## Crystals that contain tellurium compared by Fermi velocity and density of states near the Fermi level

Below are LDA values of Fermi velocity and density of states near the Fermi level for 8 crystals that contain tellurium, obtained with GPAW. Before these calculations, each structure was relaxed with r2SCAN+D3(BJ). Mean atomic masses are taken from the formulas rather than computed.

```
crystal,structure,mean Fermi velocity (×10⁵ m/s),DOS within 0.2 eV of the Fermi level (states/eV per atom),mean atomic mass (u)
ReTeS,R3m,3.1,0.77,115
CuTe,Pmmn,6.6,0.40,96
SiTe2,CdI2 type,5.3,0.48,94
PdPtTeS,R3m,6.2,0.56,115
TaTeS,R3m,2.1,0.98,114
HfTe2,CdI2 type,4.2,0.28,145
PtTe,R-3m,8.0,0.47,161
NbTe2,CdI2 type,4.2,0.68,116
```

A higher density of states near the Fermi level tends to go with a lower Fermi velocity. PdPtTeS and HfTe2 run against this trend. The density of states near the Fermi level of PdPtTeS is higher (0.56 states/eV per atom against 0.28 states/eV per atom), but its Fermi velocity is higher (6.2 ×10⁵ m/s against 4.2 ×10⁵ m/s). Crystals that contain sulfur (3 in total) average 0.77 states/eV per atom in density of states near the Fermi level, the others 0.46 states/eV per atom.